Calculated here with r2SCAN+rVV10 in the unnamed code: volume per atom, band gap and density of 12 crystals that contain titanium, one row per crystal. Mean atomic mass comes from the chemical formula, not from the calculations.

```
crystal             volume per atom (Å³)  mean atomic mass (u)  band gap (eV)  density (g/cm³)
Ti2TaSe6 (C2/m)                     22.1                  83.4            0.0              6.3
Ti4SiGe3 (Cm)                       17.0                  54.7            0.0              5.3
Ti2Co2SbAs (P-4m2)                  15.4                  68.4            1.3              7.4
ZrTiCo2As2 (P-4m2)                  15.2                  67.8            1.2              7.4
TiNiGe (P-62m)                      13.6                  59.7            0.0              7.3
Ba2HfTiO6 (P4/mmm)                  13.6                  59.7            2.2              7.3
ZrTiPb2O6 (Fm-3m)                   13.1                  64.9            2.7              8.2
HfTiO4 (C2/m)                       12.7                  48.4            3.2              6.3
Hf2TiC3 (I4/mmm)                    11.7                  73.5            0.0             10.4
TiGeO4 (Cmmm)                        9.8                  30.7            1.7              5.2
TiO2 (P2_1/c)                        9.6                  26.6            2.7              4.6
TiB2 (P6/mmm)                        8.5                  23.2            0.0              4.5
```

On the whole, density and mean atomic mass rise together. Where the density is higher, the mean atomic mass is mostly higher too. Compared with Ti2TaSe6, ZrTiPb2O6 has a higher density, 8.2 g/cm³ against 6.3 g/cm³, and nevertheless a lower mean atomic mass, 64.9 u against 83.4 u. Ti2TaSe6 is less dense than ZrTiPb2O6 even though its atoms are heavier. The reason is that they take up more room, 22.1 Å³ per atom against 13.1 Å³. Range of density: from 4.5 g/cm³ for TiB2 up to 10.4 g/cm³ for Hf2TiC3. Averaged over the 3 crystals that contain hafnium, the density is 8.0 g/cm³. The remaining crystals average 6.2 g/cm³. Calculations of this type leave open whether all these crystals can be made, and a number of them exist only on paper.